We calculated the Poisson's ratio and maximum atomic spin moment of 7 crystals of two elements. The calculations used WC and were run in SIESTA 5.4.2.

```
crystal   structure  Poisson's ratio  max. spin moment of an atom (μB)
FeAu3    Cu3Au type             0.47                             3.175
FeRh      CsCl type             0.33                             3.176
MnAu      CsCl type             0.36                             4.058
NiO            R-3m             0.35                             1.300
TiAg      CsCl type             0.38                             0.919
TaFe3         Fm-3m             0.33                             2.523
MnZn3    Cu3Au type             0.27                             2.802
```

The data give no clear trend between the Poisson's ratio and the maximum atomic spin moment. The Poisson's ratio is highest for FeAu3 (0.47) and lowest for MnZn3 (0.27).